Using UPET 0.3.1 and the PET-OMat-S method, we computed the surface energy and mean nearest-neighbour distance for 14 films that contain antimony, and the table gathers them in one place.

```
crystal,crystal structure,film,surface energy (J/m²),mean nearest-neighbour distance (Å)
Ba3Cd2Sb4(010),C2/m,4.9 Å,0.433,3.04
Ba2TiMnSb4(100),I-4m2,11.1 Å,0.613,2.98
LaPd2Sb2(100),P4/nmm,9.3 Å,0.676,2.75
LiMgSb(110),half-Heusler,20.1 Å,0.338,2.73
ZnSnSb2(110),I-42d,6.7 Å,0.429,2.72
Al4InSb5(100),Imm2,6.7 Å,0.504,2.71
Al2GaSb3(11-20),P3m1,8.7 Å,0.511,2.68
Al3BiSbAs(11-20),P3m1,4.3 Å,0.392,2.56
Ni3Sb(100),Pmmn,6.3 Å,1.178,2.56
Al3In2SbAs4(11-20),R3m,6.4 Å,0.540,2.52
Al2Ga2SbAs3(11-20),R3m,8.3 Å,0.548,2.49
Al3SbAs2(11-20),P3m1,4.2 Å,0.492,2.46
CuSbS2(100),Pnma,9.0 Å,0.367,2.36
InB3Sb2P2(11-20),R3m,3.7 Å,0.490,2.08
```

The highest surface energy belongs to Ni3Sb(100) (1.178 J/m²), while LiMgSb(110) has the lowest (0.338 J/m²). The surface energy does not appear to follow the mean nearest-neighbour distance in any clear way for this set of crystals. The crystals LaPd2Sb2(100) and LiMgSb(110) have nearly the same mean nearest-neighbour distance, 2.75 Å and 2.73 Å, yet their surface energy differs clearly: 0.676 J/m² against 0.338 J/m².